The minimum direct gap and effective electron mass below were calculated for 7 crystals that contain oxygen with LAK, using VASP. Relaxation of the structures was done earlier with PBEsol, not with the method used here. Mean atomic masses come from the formulas, not from the calculations.

| crystal | mean atomic mass (u) | minimum direct gap (eV) | electron mass (mₑ) |
|---|---|---|---|
| Ca5Te4O (I4/mmm) | 73 | 1.60 | 0.496 |
| PbZrO3 (cubic perovskite) | 69 | 3.08 | 0.299 |
| Lu3AlO6 (Pm) | 65 | 2.76 | 0.379 |
| AgReO4 (I4_1/a) | 60 | 2.23 | 1.123 |
| ScTaO4 (P-1) | 48 | 4.19 | 1.640 |
| ScInO3 (R3c) | 42 | 3.74 | 0.407 |
| ScGaO3 (P6_3/mmc) | 33 | 3.99 | 0.402 |

ScTaO4 tops the table in effective electron mass with 1.640 mₑ, while PbZrO3 is at the bottom with 0.299 mₑ. No clear trend connects mean atomic mass with effective electron mass in this table.